### Films that contain titanium compared by work function, mean nearest-neighbour distance and surface energy

The table lists the work function, mean nearest-neighbour distance and surface energy of 6 films that contain titanium. All values were calculated with PBEsol in the unnamed code.

```
crystal        crystal structure    film  work function (eV)  mean nearest-neighbour distance (Å)  surface energy (J/m²)
TiMoN2(10-10)              P-3m1   4.9 Å                4.39                                2.030                   2.13
Ti3Ag(111)            Cu3Au type   4.7 Å                4.22                                2.729                   1.89
ZrTiSi2(100)              P2_1/m  10.3 Å                3.65                                2.547                   2.02
TiAl(010)                   C2/m   7.3 Å                3.52                                2.670                   2.05
Ti2N(100)               I4_1/amd   6.2 Å                3.25                                2.008                   2.08
TiN(110)               rock salt  13.4 Å                3.17                                2.050                   2.99
```

- For surface energy, TiN(110) stands at the top with 2.99 J/m². Ti3Ag(111) stands at the bottom with 1.89 J/m².
- In most cases, a larger mean nearest-neighbour distance goes with a lower surface energy.
- Compare TiN(110) with Ti2N(100). The mean nearest-neighbour distance of TiN(110) is larger, at 2.050 Å against 2.008 Å. But its surface energy is higher, at 2.99 J/m² against 2.08 J/m².